**Calculated minimum direct gap and mean nearest-neighbour distance for films with (001) faces**

This table lists minimum direct gap and mean nearest-neighbour distance for 13 films with (001) faces, all calculated with optB88-vdW in SIESTA 5.4.2.

```
crystal        crystal structure                     film  minimum direct gap (eV)  mean nearest-neighbour distance (Å)
ZrO2(001)               I4_1/amd                    8.0 Å                     3.24                                 2.09
SrCaPdO3(001)                  –  13 Å, Ca at the surface                     0.51                                 2.17
SrCa2S3(001)                   –   9 Å, Ca at the surface                     2.62                                 2.90
SrPb2S3(001)                   –   9 Å, Pb at the surface                     0.95                                 2.95
KHgSe(001)                     –    7 Å, K at the surface                     1.35                                 2.95
Ba2SrS3(001)                   –   9 Å, Ba at the surface                     2.06                                 2.96
CaCl2(001)                  Pnnm                    8.2 Å                     5.41                                 2.65
CsHgSe(001)                    –   7 Å, Cs at the surface                     1.40                                 2.98
RbHgSe(001)                    –   7 Å, Rb at the surface                     1.36                                 2.96
TlHgSe(001)                    –   7 Å, Tl at the surface                     0.78                                 2.95
BaSrPdO3(001)                  –  13 Å, Ba at the surface                     0.56                                 2.22
SrS(001)                       –   9 Å, Sr at the surface                     2.55                                 2.96
Sr2PdO3(001)                   –  13 Å, Sr at the surface                     0.49                                 2.20
```

The range of mean nearest-neighbour distance runs from 2.09 Å for ZrO2(001) up to 2.98 Å for CsHgSe(001). Between mean nearest-neighbour distance and minimum direct gap there's no clear relation in this table.